**Formation energy, volume per atom, Young's modulus and Debye temperature for a set of crystals that contain silicon**

The table below lists the formation energy, volume per atom, Young's modulus and Debye temperature of 12 crystals that contain silicon, all calculated with PET-OMAD-S in UPET 0.3.1. Calculations of this kind do not show whether all of these crystals can actually be made, and some of them exist only on paper.

```
crystal      structure  formation energy (eV/atom)  volume per atom (Å³)  Young's modulus (GPa)  elastic Debye temperature (K)
HfV2Si6           C222                     -0.5398                13.615                 279.55                         600.64
VSiGe             I4mm                     -0.3530                13.351                 277.31                         592.54
HfNbSi4           F222                     -0.6286                15.065                 257.65                         517.79
AlRu3Si2         P-3m1                     -0.7628                12.457                 286.90                         515.00
V2SiGe            Pmmm                     -0.2586                13.282                 190.56                         480.23
Zr3Si2GeN8          Pm                     -0.9961                13.495                  94.66                         391.64
Pt3WSi4             Pm                     -0.5588                14.824                 184.67                         321.60
ZnCuAgSiS4         I-4                     -0.5327                18.823                  75.29                         319.63
Zn4SiPb3As8         C2                     -0.0012                24.983                  62.25                         221.57
PdSi         CsCl type                     -0.3519                13.863                  51.21                         209.19
Ag2HgSiTe4       I-42m                     -0.0475                30.804                  38.04                         157.70
PtSi         CsCl type                     -0.3013                14.218                  46.20                         154.51
```

Of all the crystals here, AlRu3Si2 has the highest Young's modulus (286.90 GPa), while Ag2HgSiTe4 has the lowest (38.04 GPa). As a rule, though not without exceptions, the crystals whose Young's modulus is higher are also those whose Debye temperature is higher.

Not every pair follows the trend. Compare AlRu3Si2 and VSiGe: the Young's modulus is 286.90 GPa for AlRu3Si2 and 277.31 GPa for VSiGe, while the Debye temperature is 515.00 K and 592.54 K, so here the Debye temperature is lower for the crystal whose Young's modulus is higher. For the 3 crystals in the table that contain vanadium, the Young's modulus averages 249.14 GPa. The other crystals have a mean Young's modulus of 121.87 GPa.